**Crystals that contain nitrogen: Debye temperature and density of states near the Fermi level**

Below are calculated values of Debye temperature and density of states near the Fermi level for 15 crystals that contain nitrogen. The calculations used PBE in VASP. The mean atomic mass is given for reference. It follows from the formula alone.

| crystal | elastic Debye temperature (K) | DOS within 0.2 eV of the Fermi level (states/eV per atom) | mean atomic mass (u) |
|---|---|---|---|
| AlGaPN (R3m) | 464.4 | 0.16 | 35 |
| InBiN2 (P4/mmm) | 365.1 | 0.20 | 88 |
| TaNb3N4 (Pmm2) | 729.7 | 0.20 | 64 |
| Ta2NbCN2 (Amm2) | 550.3 | 0.24 | 82 |
| Hf3InN4 (Pm-3m) | 439.0 | 0.28 | 88 |
| Ta6CN2 (P312) | 437.6 | 0.30 | 125 |
| ZrHf3N4 (Pm-3m) | 521.9 | 0.32 | 85 |
| Ti2CN (P4/mmm) | 955.8 | 0.32 | 30 |
| HfMoCN (P3m1) | 572.2 | 0.37 | 75 |
| TaNbN (P3m1) | 446.6 | 0.40 | 96 |
| TiN (rock salt) | 907.7 | 0.43 | 31 |
| VWN2 (P-6m2) | 689.2 | 0.49 | 66 |
| VWN2 (Imm2) | 699.0 | 0.53 | 66 |
| MoN (WC type) | 667.9 | 0.56 | 55 |
| V3InN4 (Pm-3m) | 634.9 | 0.77 | 40 |

A higher Debye temperature usually goes with a lower mean atomic mass here. This is a tendency, not a strict rule. Compare VWN2 (P-6m2) with AlGaPN. The Debye temperature of VWN2 (P-6m2) is higher, at 689.2 K versus 464.4 K. Its mean atomic mass, at 66 u versus 35 u, is higher all the same. Ti2CN has the highest Debye temperature in the table, at 955.8 K. InBiN2 has the lowest, at 365.1 K.